# Computed values of electron affinity and ionisation energy in films that contain nitrogen

The workflow computed electron affinity and ionisation energy for 10 films that contain nitrogen. It used LDA as the method and VASP as the program. The results are collected in the following table. PBEsol was used for an earlier relaxation of the crystal structures.

| crystal | crystal structure | film | electron affinity (eV) | ionisation energy (eV) |
|---|---|---|---|---|
| Sr2N(11-20) | R-3m | 7.6 Å | 2.25 | 2.3 |
| YSc3InN5(110) | I4mm | 4.6 Å | 2.79 | 3.6 |
| ScN(110) | rock salt | 6.3 Å | 2.96 | 3.8 |
| AlBN2(11-20) | P3m1 | 5.7 Å | 3.07 | 5.4 |
| ScInN2(110) | P4/mmm | 9.1 Å | 4.04 | 4.2 |
| YInN2(001) | I4_1/amd | 11.6 Å | 4.04 | 4.1 |
| CdCN2(110) | I-42d | 13.8 Å | 4.20 | 6.3 |
| ScGaInN3(11-20) | P3m1 | 9.5 Å | 4.68 | 4.8 |
| B2PN(11-20) | R3m | 8.7 Å | 4.90 | 5.0 |
| InN(110) | zinc blende | 10.6 Å | 5.13 | 5.5 |

Crystals with a larger electron affinity mostly have a higher ionisation energy as well. Compare ScGaInN3(11-20) with AlBN2(11-20). The electron affinity is 4.68 eV for ScGaInN3(11-20) and 3.07 eV for AlBN2(11-20), so it is larger for ScGaInN3(11-20). The ionisation energy is 4.8 eV for ScGaInN3(11-20) and 5.4 eV for AlBN2(11-20), which is lower for ScGaInN3(11-20). The electron affinity is largest for InN(110) (5.13 eV) and smallest for Sr2N(11-20) (2.25 eV).